I calculated the volume per atom and density of 9 crystals of space group P4/mmm with PBE, using VASP 6.6.1, and collect the results in the table below. Unlike the other columns, the mean atomic mass is not a result of the calculations but is fixed by the formula.

<table>
<tr><th>crystal</th><th>mean atomic mass (u)</th><th>volume per atom (Å³)</th><th>density (g/cm³)</th></tr>
<tr><td>Zn2CdSe3</td><td>80.01</td><td>38.69</td><td>3.43</td></tr>
<tr><td>KCdRu</td><td>84.19</td><td>30.13</td><td>4.64</td></tr>
<tr><td>Sc2AlAs3</td><td>56.94</td><td>32.72</td><td>2.89</td></tr>
<tr><td>Ge2Bi2S</td><td>119.06</td><td>31.76</td><td>6.22</td></tr>
<tr><td>CsNiSn</td><td>103.44</td><td>32.11</td><td>5.35</td></tr>
<tr><td>NaW</td><td>103.42</td><td>20.14</td><td>8.53</td></tr>
<tr><td>AuCF</td><td>75.99</td><td>13.92</td><td>9.06</td></tr>
<tr><td>SrPtB4</td><td>54.32</td><td>14.41</td><td>6.26</td></tr>
<tr><td>Na3Ti2O</td><td>30.12</td><td>23.27</td><td>2.15</td></tr>
</table>

I find the largest volume per atom for Zn2CdSe3 (38.69 Å³) and the smallest volume per atom for AuCF (13.92 Å³). I observe a general tendency for the density to be lower in crystals whose volume per atom is larger, with some exceptions. This does not hold for CsNiSn and Na3Ti2O. Although CsNiSn has the larger volume per atom (32.11 Å³ against 23.27 Å³), its density (5.35 g/cm³) is higher than that of Na3Ti2O (2.15 g/cm³). Despite its larger volume per atom, CsNiSn has the higher density, because its atoms are heavier on average than those of Na3Ti2O (103.44 u against 30.12 u).